CP2K 2026.2 calculations with LDA gave the effective hole mass and density of the 7 crystals that contain titanium in the table. The mean atomic mass follows directly from each formula and is not an output of the calculations.

```
crystal    structure  hole mass (mₑ)  density (g/cm³)  mean atomic mass (u)
Ti2InAgO6      I-42m            2.08             6.44                  41.4
ZrTiSn2O6       P4mm            0.44             6.06                  47.3
TiZnO3          Imma            1.18             5.46                  32.2
TiAsCl          P3m1            1.56             4.49                  52.7
TiO2        P4_2/mnm            2.70             4.40                  26.6
MgTiO3          Imma            0.94             4.04                  24.0
Ti2Si3C5        P3m1            0.80             3.62                  24.0
```

The density ranges from 3.62 g/cm³ for Ti2Si3C5 to 6.44 g/cm³ for Ti2InAgO6. Sorting by density roughly sorts by mean atomic mass as well, with higher mean atomic masses mostly among crystals of higher density.

The tendency fails for Ti2InAgO6 compared with TiAsCl. Its density is higher (6.44 g/cm³ against 4.49 g/cm³), but its mean atomic mass is lower (41.4 u against 52.7 u). Although its atoms are heavier, TiAsCl is less dense than Ti2InAgO6. The reason is the volume per atom, 19.50 Å³ for TiAsCl against 10.69 Å³ for Ti2InAgO6, since density is mean atomic mass over volume per atom.

Volumes from LDA are usually slightly smaller than measured ones, which makes the densities slightly too high.